The table lists the volume per atom, density and band gap of 8 crystals that contain aluminium, which we calculate with PW91 in GPAW 26.7.0. We take the mean atomic mass from the formula, not from the calculations. PW91 tends to underestimate band gaps compared with measurement.

\begin{tabular}{lrrrrr}
\hline
crystal & structure & volume per atom (Å³) & density (g/cm³) & band gap (eV) & mean atomic mass (u) \\
\hline
Mn2AlW & Heusler & 12.830 & 10.4 & 0.000 & 80.17 \\
Al3Co2Rh & P-3m1 & 12.362 & 6.8 & 0.000 & 50.29 \\
InAlN2 & P4/mmm & 10.981 & 6.4 & 1.128 & 42.45 \\
LuAl3 & Cu3Au type & 18.426 & 5.8 & 0.000 & 63.98 \\
YAlN2 & P4/mmm & 12.176 & 4.9 & 0.382 & 35.98 \\
Al3InAs4 & P-43m & 24.798 & 4.1 & 1.148 & 61.93 \\
Al2GaInP4 & P3m1 & 22.228 & 3.4 & 1.057 & 45.30 \\
ZnAl2S4 & spinel & 18.312 & 3.2 & 2.487 & 35.37 \\
\hline
\end{tabular}

We see density and band gap move in opposite directions in most rows: a crystal with a higher density usually has a smaller band gap. The tendency does not hold for InAlN2 and YAlN2. Although InAlN2 has the higher density of the two, 6.4 g/cm³ against 4.9 g/cm³, its band gap of 1.128 eV is larger than the 0.382 eV of YAlN2.